Table of elastic constant C13, minimum optical phonon frequency, shear modulus and elastic constant C11 for crystals of space group I4/mmm

Calculated elastic constant C13, minimum optical phonon frequency, shear modulus and elastic constant C11 are given below for 6 crystals of space group I4/mmm. All values were obtained with LDA using VASP 6.6.1.

| crystal | C13 (GPa) | min. optical phonon at Γ (cm⁻¹) | shear modulus (GPa) | C11 (GPa) |
|---|---|---|---|---|
| WSi2 | 108.80 | 266 | 205 | 464.22 |
| NbMo2 | 165.99 | 194 | 106 | 458.96 |
| Fe2Ni | 172.46 | 165 | 62 | 449.30 |
| Al3W2 | 126.35 | 114 | 69 | 203.07 |
| Mg5SeS4 | 41.48 | 78 | 56 | 153.93 |
| KLi2BN2 | 41.15 | 99 | 32 | 112.37 |

On the whole, the minimum optical phonon frequency tends to be higher where the elastic constant C11 is higher. Mg5SeS4 does not follow this pattern: its elastic constant C11 is higher than that of KLi2BN2 (153.93 GPa against 112.37 GPa), yet its minimum optical phonon frequency is lower (78 cm⁻¹ against 99 cm⁻¹). The minimum optical phonon frequency ranges from 78 cm⁻¹ for Mg5SeS4 to 266 cm⁻¹ for WSi2.